## Crystals of space group Pm: calculated longitudinal speed of sound, bulk modulus, formation energy and transverse speed of sound

In a series of SevenNet 0.13.0 calculations with SevenNet-0+D3(BJ), the longitudinal speed of sound, bulk modulus, formation energy and transverse speed of sound were determined for 11 crystals of space group Pm, and the table summarizes the outcome.

| crystal | longitudinal speed of sound (km/s) | bulk modulus (GPa) | formation energy (eV/atom) | transverse speed of sound (km/s) |
|---|---|---|---|---|
| CaHfTiPbO6 | 4.97 | 113 | −2.919 | 2.6 |
| Al3GaB2P6 | 7.10 | 100 | −0.316 | 3.5 |
| Mg2CdSnO4 | 5.16 | 97 | −1.860 | 2.6 |
| MgHg3O4 | 3.51 | 95 | −0.857 | 1.1 |
| AlGa3B2P6 | 6.20 | 94 | −0.281 | 3.1 |
| Ga2BP3 | 5.82 | 92 | −0.266 | 2.9 |
| Li8Ge2SO7 | 6.32 | 72 | −1.944 | 3.5 |
| Al4SnPbO8 | 4.77 | 62 | −2.562 | 2.7 |
| MgCdHg2Te4 | 2.79 | 39 | −0.339 | 1.1 |
| MgCd2HgTe4 | 2.92 | 38 | −0.406 | 1.2 |
| Na2AsPH8O10 | 4.85 | 36 | −1.515 | 2.6 |

Averaged over the 3 crystals that contain mercury, the transverse speed of sound comes to 1.1 km/s, compared with 2.9 km/s for the others. As a rule, though not without exceptions, the crystals with a higher transverse speed of sound are also those with a higher longitudinal speed of sound. Not all crystals follow the trend, as Al4SnPbO8 and CaHfTiPbO6 show. The transverse speed of sound is higher for Al4SnPbO8 (2.7 km/s versus 2.6 km/s), but the longitudinal speed of sound of Al4SnPbO8, 4.77 km/s, is lower than that of CaHfTiPbO6, 4.97 km/s.